# The shear modulus and volume per atom of crystals of space group Immm

For 6 crystals of space group Immm, the table gives the shear modulus and volume per atom. The values come from calculations with SevenNet-l3i5, carried out in SevenNet 0.13.0.

```
crystal	shear modulus (GPa)	volume per atom (Å³)
CoPt2Si6	24.66	14.830
MoPb3O8	34.03	14.729
MgZn3F8	36.52	11.995
Sc4InN5	115.95	11.833
Mg2HgO3	43.78	11.683
Sc6GaN7	123.35	11.322
```

At 14.830 Å³, the volume per atom of CoPt2Si6 is the largest in the table. At the other end stands Sc6GaN7, with 11.322 Å³. Crystals with a larger volume per atom tend to have a lower shear modulus. Compare Sc4InN5 with Mg2HgO3. The volume per atom is 11.833 Å³ for Sc4InN5 and 11.683 Å³ for Mg2HgO3. The shear modulus, however, is 115.95 GPa for Sc4InN5 and 43.78 GPa for Mg2HgO3, so it is higher for Sc4InN5.